### Minimum optical phonon frequency, Drude plasma energy and product of resistivity and mean free path of crystals of two elements

Here we list 15 crystals of two elements together with their minimum optical phonon frequency, Drude plasma energy and product of resistivity and mean free path. The values are results of r2SCAN calculations that we run in the unnamed code.

```
crystal             min. optical phonon at Γ (cm⁻¹)  Drude plasma energy (eV)  resistivity × mean free path (×10⁻¹⁶ Ω m²)
Sr2N (R-3m)                                  101.60                     2.612                                      37.393
V2C (CdI2 type)                              217.09                     2.733                                      22.125
Al2Mo (P4/mmm)                               161.93                     3.930                                      15.762
TiZn3 (Cu3Au type)                           146.75                     5.055                                       9.098
AgMo (Pmma)                                 −123.17                     5.423                                       8.293
TiCu (P4/mmm)                                201.51                     6.351                                       5.396
TaMo2 (I4/mmm)                               167.12                     6.951                                       9.300
TiMo (Cmmm)                                  169.44                     6.963                                       5.716
Ta2Mo3 (I4/mmm)                               89.61                     7.137                                       7.804
Au3Pd (I4/mmm)                                86.21                     7.158                                      10.396
NbMo3 (P4/mmm)                               166.83                     7.642                                       7.832
WMo2 (I4/mmm)                                161.33                     7.987                                       7.117
TaNb2 (I4/mmm)                               148.88                     8.212                                       4.648
TaNb (P4/nmm)                                103.20                     8.290                                       4.551
Ag3Au (Cu3Au type)                            96.05                     8.475                                       9.787
```

In this table, minimum optical phonon frequency and Drude plasma energy show no clear relation. Negative frequencies in the table mark imaginary modes. When one appears, the structure is not stable as given.